Table of band gap and formation energy for crystals of space group Fmmm that contain oxygen

The following table holds results for 13 crystals of space group Fmmm that contain oxygen, namely their band gap and formation energy. These were computed with PBE in VASP.

| crystal | band gap (eV) | formation energy (eV/atom) |
|---|---|---|
| CaCo2CO | 0.0 | -0.4229 |
| SrCo2CO | 0.0 | -0.4600 |
| Cd3FeO4 | 0.0 | -0.8885 |
| Na5In3O4 | 0.0 | -0.9281 |
| TiTaN2O | 0.0 | -1.2341 |
| Cs3Rb3Br2O2 | 0.3 | -1.2955 |
| Cs3Na3Br2O2 | 1.0 | -1.3176 |
| Cs3K3Br2O2 | 0.5 | -1.3228 |
| LaTaN2O | 0.7 | -1.9515 |
| SnSiO4 | 2.2 | -1.9627 |
| Ba2Hf2S3O3 | 0.9 | -2.5174 |
| ZrSiO4 | 4.1 | -2.9781 |
| HfSiO4 | 4.2 | -3.0269 |

- Across most of the table, the crystals with a larger band gap are the ones with a lower formation energy.
- This does not hold for Cs3Na3Br2O2 and LaTaN2O. Although Cs3Na3Br2O2 has the larger band gap of the two (1.0 eV against 0.7 eV), its formation energy is higher, at -1.3176 eV/atom against -1.9515 eV/atom.
- The two ends of the formation energy column are CaCo2CO, whose value of -0.4229 eV/atom is the highest, and HfSiO4, whose value of -3.0269 eV/atom is the lowest.
- The 3 crystals that contain silicon have a mean formation energy of -2.6559 eV/atom, against -1.2338 eV/atom for the rest.